We calculated the mean nearest-neighbour distance and formation energy of 13 crystals of space group P2_1/m with MACE-MPA-0, using MACE, and collect the results in the table below.

```
crystal,mean nearest-neighbour distance (Å),formation energy (eV/atom)
WMo,2.7383,0.0010
Ti3CN2,2.1119,-1.5144
LaHO2,1.6993,-2.7693
FeCo,2.4410,-0.0086
ZrTa3C4,2.2329,-0.7372
HfSnO4,2.0528,-2.6766
CrNi6Mo,2.4994,-0.0526
InAu2Sb,2.8418,-0.1251
NiPdGe2,2.4183,-0.3692
HfTiSi2,2.5151,-0.7723
BSbO3,1.5045,-1.9727
Hf2CoP,2.4724,-0.9403
BaTeO3,2.0766,-2.1066
```

The formation energy and the mean nearest-neighbour distance are positively correlated: where the formation energy is higher, the mean nearest-neighbour distance is usually larger too. This trend is not without exceptions. FeCo has a higher formation energy than HfTiSi2 (−0.0086 eV/atom against −0.7723 eV/atom), yet its mean nearest-neighbour distance is smaller (2.4410 Å against 2.5151 Å). The same kind of exception also holds for ZrTa3C4 and Hf2CoP, where the formation energy of ZrTa3C4 (−0.7372 eV/atom) is higher than that of Hf2CoP (−0.9403 eV/atom), although the mean nearest-neighbour distance of ZrTa3C4 (2.2329 Å) is smaller than the 2.4724 Å of Hf2CoP. Among the crystals considered, WMo has the highest formation energy (0.0010 eV/atom), whereas LaHO2 has the lowest formation energy (−2.7693 eV/atom). The mean formation energy is −2.3813 eV/atom among the 4 crystals that contain oxygen and −0.5021 eV/atom among the remaining ones.